The following table reports calculated maximum zone-centre phonon frequency without LO shift, minimum optical phonon frequency and mean nearest-neighbour distance for 13 crystals of three elements, obtained with MACE-MPA-0 in MACE 0.3.16.

```
crystal	max. phonon at Γ, no LO shift (cm⁻¹)	min. optical phonon at Γ (cm⁻¹)	mean nearest-neighbour distance (Å)
FeCoB2 (I-4m2)	739.4	174.24	1.9534
TiNb3Ru8 (P-4m2)	288.4	-72.70	2.6821
TiGa2Ag (P3m1)	218.0	47.20	2.8079
LuAlS3 (C2/m)	437.4	22.86	2.4381
CuAu3Sn4 (P-3m1)	184.5	36.05	2.7663
MgCu6O7 (C2/m)	417.2	-199.66	2.0416
CrMoN2 (P3m1)	587.5	114.59	2.0961
K2BaS2 (P-3m1)	191.3	77.40	3.1168
TiTaGe2 (Pmm2)	230.7	65.93	2.6951
Ga2Co3Ag3 (Pmmm)	218.6	60.16	2.5996
LaAuO3 (R-3c)	458.8	-175.42	2.2088
TiNbGe (P-62m)	314.4	124.94	2.6094
NiCu2Ir (P3m1)	257.7	34.74	2.5424
```

The maximum zone-centre phonon frequency without LO shift ranges from 184.5 cm⁻¹ for CuAu3Sn4 to 739.4 cm⁻¹ for FeCoB2. For the majority of entries, a crystal whose mean nearest-neighbour distance is larger than that of another has a lower maximum zone-centre phonon frequency without LO shift. This trend is not without exceptions. TiNb3Ru8 has a larger mean nearest-neighbour distance than Ga2Co3Ag3 (2.6821 Å against 2.5996 Å), yet its maximum zone-centre phonon frequency without LO shift is higher (288.4 cm⁻¹ against 218.6 cm⁻¹). LaAuO3 and MgCu6O7 provide another counterexample, since LaAuO3 combines the larger mean nearest-neighbour distance of the two (2.2088 Å vs. 2.0416 Å) with a maximum zone-centre phonon frequency without LO shift that is higher than that of MgCu6O7 (458.8 cm⁻¹ vs. 417.2 cm⁻¹).

Where the table lists a negative phonon frequency, the mode in question is imaginary, and the structure therefore cannot be stable in the form considered.